For 6 crystals that contain calcium I calculated the density, minimum optical phonon frequency and bulk modulus with WC, using SIESTA 5.4.2. The results are in the table below. The mean atomic mass comes straight from the formula. It is not an output of the calculations.

| crystal | structure | density (g/cm³) | mean atomic mass (u) | min. optical phonon at Γ (cm⁻¹) | bulk modulus (GPa) |
|---|---|---|---|---|---|
| CaAl2C2 | P2/m | 2.690 | 23.61 | 158 | 100 |
| SrCaPCl | P4/mmm | 3.053 | 48.53 | 93 | 44 |
| SrCaPBr | P4/mmm | 3.572 | 59.64 | 69 | 43 |
| SrCaAsBr | P4/mmm | 4.103 | 70.63 | 50 | 42 |
| CaZn3O4 | Amm2 | 4.636 | 37.53 | 45 | 121 |
| CaIn2C2 | P2/m | 5.435 | 58.75 | -158 | 78 |

For this set the two orders are exact mirrors. The crystal first by density is last by minimum optical phonon frequency, and so on down the whole table. Look for negative numbers in the phonon frequencies. They are imaginary frequencies, written with a minus sign. When one appears, the structure is not stable as it stands.